### Volume per atom and band gap of crystals of space group P-43m that contain phosphorus

This brief covers 8 crystals of space group P-43m that contain phosphorus. Their volume per atom and band gap were calculated with SCAN, run in GPAW 26.7.0. Mean atomic masses are given for reference and follow from the formulae.

```json
[
  {"crystal": "InB3P4", "volume per atom (Å³)": 14.737, "mean atomic mass (u)": 33.89, "band gap (eV)": 0.2},
  {"crystal": "AlB3P4", "volume per atom (Å³)": 13.773, "mean atomic mass (u)": 22.91, "band gap (eV)": 1.3},
  {"crystal": "Li4Zn4As3P", "volume per atom (Å³)": 16.597, "mean atomic mass (u)": 45.42, "band gap (eV)": 1.3},
  {"crystal": "Li4Zn4AsP3", "volume per atom (Å³)": 15.773, "mean atomic mass (u)": 38.09, "band gap (eV)": 1.3},
  {"crystal": "Ga3InP4", "volume per atom (Å³)": 21.664, "mean atomic mass (u)": 55.99, "band gap (eV)": 1.6},
  {"crystal": "AlGa3P4", "volume per atom (Å³)": 20.506, "mean atomic mass (u)": 45.01, "band gap (eV)": 1.9},
  {"crystal": "Al3GaP4", "volume per atom (Å³)": 20.480, "mean atomic mass (u)": 34.32, "band gap (eV)": 1.9},
  {"crystal": "Al3InP4", "volume per atom (Å³)": 21.574, "mean atomic mass (u)": 39.96, "band gap (eV)": 2.1}
]
```

Ga3InP4 has the largest volume per atom (21.664 Å³), while AlB3P4 has the smallest volume per atom (13.773 Å³). The volume per atom and the mean atomic mass broadly move together: crystals with a larger volume per atom generally have a higher mean atomic mass. Al3InP4 and Li4Zn4As3P run against this: Al3InP4 has the larger volume per atom (21.574 Å³ against 16.597 Å³), yet its mean atomic mass is lower, 39.96 u against 45.42 u.